### Computed bulk modulus and formation energy for crystals of space group C2/m

For 17 crystals of space group C2/m, the table gives the bulk modulus and formation energy as obtained from SevenNet-0 calculations carried out with SevenNet.

| crystal | bulk modulus (GPa) | formation energy (eV/atom) |
|---|---|---|
| MgSiO3 | 106.7 | −2.80 |
| Sr4TaRhO8 | 114.5 | −2.59 |
| ZrSi2GeO8 | 229.0 | −2.44 |
| LaScCu2O4 | 105.0 | −2.33 |
| Mg5HgO6 | 149.7 | −2.25 |
| ZnSiO3 | 155.6 | −2.09 |
| HfNbIr2O8 | 205.9 | −1.89 |
| Zr2HfTi3N6 | 275.9 | −1.75 |
| Zr3HfN4 | 264.9 | −1.73 |
| GeO2 | 164.0 | −1.63 |
| Ti5Cr2N7 | 236.2 | −1.38 |
| Li4HgGeO4 | 68.9 | −1.36 |
| Sc5In2N7 | 182.3 | −1.32 |
| Al4GaN5 | 262.8 | −1.06 |
| TiTa5C6 | 298.6 | −0.71 |
| GaWS4 | 64.7 | −0.50 |
| Fe2PdPt | 176.3 | −0.12 |

The highest bulk modulus in the table belongs to TiTa5C6 (298.6 GPa), the lowest to GaWS4 (64.7 GPa). Knowing the bulk modulus of a crystal in this table tells us little about its formation energy. The 3 crystals that contain titanium have a mean bulk modulus of 270.2 GPa, compared with 160.7 GPa for the rest.